Calculations with PET-OMat-S in UPET 0.3.1 give the distance to the site's neighbours and change in volume per atom of the 14 point defects in crystals that contain oxygen shown in the table.

```
crystal	crystal structure	defect	mean distance to neighbours (Å)	change in volume (%)
HfGeO4	I4_1/a	25% Al	1.811	-0.1
Li2TaNbO6	R-3	Mo-doped, cell of 40 atoms	1.984	-0.3
Mg2Zn3CdO6	P3m1	Al-doped, cell of 36 atoms	1.814	-0.4
Sr2TiReO6	Fm-3m	La-doped, cell of 40 atoms	2.772	0.2
MgZn3O4	P3m1	Mn-doped, cell of 32 atoms	2.073	0.8
HfO2	P4_2/nmc	6.25% F	2.141	-0.6
La3YO6	P3m1	5.56% F	2.487	0.0
ZrTi3O8	Pm	Hf-doped, cell of 24 atoms	2.019	2.6
MgZnO2	Pmmn	12.5% Na	2.279	1.4
Ba2TaSnO6	P4/mmm	16.7% H	2.137	3.0
KRu2BiO6	Imm2	8.33% N	1.794	0.4
WO3	ReO3 type	F-doped, cell of 32 atoms	2.026	0.7
AlGaO3	C2/m	16.7% Zn	1.940	1.9
Ba2I2O	Ibam	12.5% Te	3.834	-0.7
```

Plotting the distance to the site's neighbours against the change in volume per atom for these entries gives no recognizable trend. The largest distance to the site's neighbours in the table belongs to Ba2I2O with 12.5% Te, with 3.834 Å. The smallest belongs to KRu2BiO6 with 8.33% N, with 1.794 Å.